The density and mean nearest-neighbour distance listed here for 15 crystals of space group P-62m that contain nickel are calculated values (PET-OMat-S, UPET 0.3.1).

| crystal | density (g/cm³) | mean nearest-neighbour distance (Å) |
|---|---|---|
| Sc3Al3Ga2Ni | 4.4 | 2.63 |
| LiLaNi | 5.5 | 2.79 |
| ZrAlNi | 6.1 | 2.58 |
| TiGaNi | 7.0 | 2.51 |
| MnNiP | 7.1 | 2.26 |
| Ni2P | 7.4 | 2.24 |
| MnCrNi2As2 | 7.8 | 2.40 |
| GaNi6Si2 | 7.8 | 2.37 |
| NiRuSi | 8.3 | 2.43 |
| Ni6Sn2P | 8.6 | 2.34 |
| Mn2NiAuSb2 | 9.0 | 2.66 |
| Co2NiAuAs2 | 10.3 | 2.42 |
| ThInNi | 10.4 | 2.87 |
| Zr3Ta3NiGe2 | 10.4 | 2.69 |
| Co2NiPtAs2 | 10.8 | 2.37 |

Here the mean nearest-neighbour distance gives no clear indication of the density.